**A table of calculated volume per atom and density for crystals that contain bismuth**

We calculated the volume per atom and density of 15 crystals that contain bismuth with PBEsol, using VASP 6.6.1, and collected the results in the table below. Values of the mean atomic mass were taken from the formula of each crystal rather than from the calculations.

```
crystal,mean atomic mass (u),volume per atom (Å³),density (g/cm³)
CuAu2Bi (Heusler),166.62,18.86,14.670
Pt2BiN3 (P2_1),106.86,15.10,11.748
AlPd6Bi (P4/mmm),109.31,15.51,11.706
Tl4Bi3Sb (I4/mmm),195.78,29.63,10.974
CoBiO3 (R3c),63.18,10.85,9.667
InBi (P4/mmm),161.90,28.62,9.392
SrFeSnBi (I4/mmm),117.79,26.36,7.419
BiSbTe3 (Cc),142.71,32.20,7.360
SnBi2Se4 (Fmmm),121.79,28.29,7.150
KSrHfBiO6 (P4/nmm),61.02,14.18,7.147
La2ScBiO6 (P4/mmm),62.77,14.95,6.972
LiBiTe2 (I4_1/amd),117.78,28.96,6.753
AgBiSe2 (P3m1),118.70,30.34,6.497
LiNbFeBiO6 (Pm),46.07,13.68,5.592
TlBiI4 (Cmmm),153.49,46.03,5.537
```

A larger volume per atom was, as a rule, accompanied by a higher mean atomic mass. The tendency did not hold for AgBiSe2 compared with CuAu2Bi: with a larger volume per atom (30.34 Å³ against 18.86 Å³), AgBiSe2 had a lower mean atomic mass, 118.70 u against 166.62 u.

TlBiI4 and Tl4Bi3Sb also departed from the trend. Although the volume per atom of TlBiI4 (46.03 Å³) was larger than that of Tl4Bi3Sb (29.63 Å³), the mean atomic mass of TlBiI4 was lower, at 153.49 u compared with 195.78 u. Grouping the crystals showed a mean volume per atom of 13.41 Å³ for the 4 that contain oxygen, against 27.26 Å³ for all others.